### Table of formation energy, mean nearest-neighbour distance and density for crystals of two elements

Calculations with SCAN in VASP 6.6.1 gave the formation energy, mean nearest-neighbour distance and density of 10 crystals of two elements shown in the table. Mean atomic mass is derived from the formula, not from the calculations.

| crystal | structure | formation energy (eV/atom) | mean nearest-neighbour distance (Å) | mean atomic mass (u) | density (g/cm³) |
|---|---|---|---|---|---|
| AgPb | P4/mmm | 0.111 | 3.1224 | 157.53 | 11.175 |
| HgSb3 | Cu3Au type | 0.304 | 3.3444 | 141.47 | 8.881 |
| WSe3 | P-42_1m | 0.022 | 2.2879 | 105.19 | 4.567 |
| TaC | P6_3/mmc | -0.491 | 2.1291 | 96.48 | 12.421 |
| PbS2 | I4/mcm | -0.394 | 2.4069 | 90.44 | 6.395 |
| MgPd3 | Cu3Au type | -0.496 | 2.7664 | 85.89 | 9.527 |
| SrSe | rock salt | -2.343 | 3.1339 | 83.30 | 4.494 |
| IrO2 | rutile | -0.938 | 1.9563 | 74.74 | 11.723 |
| LiI | CsCl type | -1.180 | 3.3633 | 66.92 | 3.794 |
| AlAs | zinc blende | -0.603 | 2.4560 | 50.95 | 3.710 |

Among the crystals listed, formation energy is highest for HgSb3 and lowest for SrSe, with 0.304 eV/atom and -2.343 eV/atom respectively. A higher mean atomic mass mostly goes with a higher formation energy. One exception: mean atomic mass is 83.30 u for SrSe and 50.95 u for AlAs, while formation energy is -2.343 eV/atom for SrSe and -0.603 eV/atom for AlAs, so the formation energy of SrSe is lower despite its higher mean atomic mass.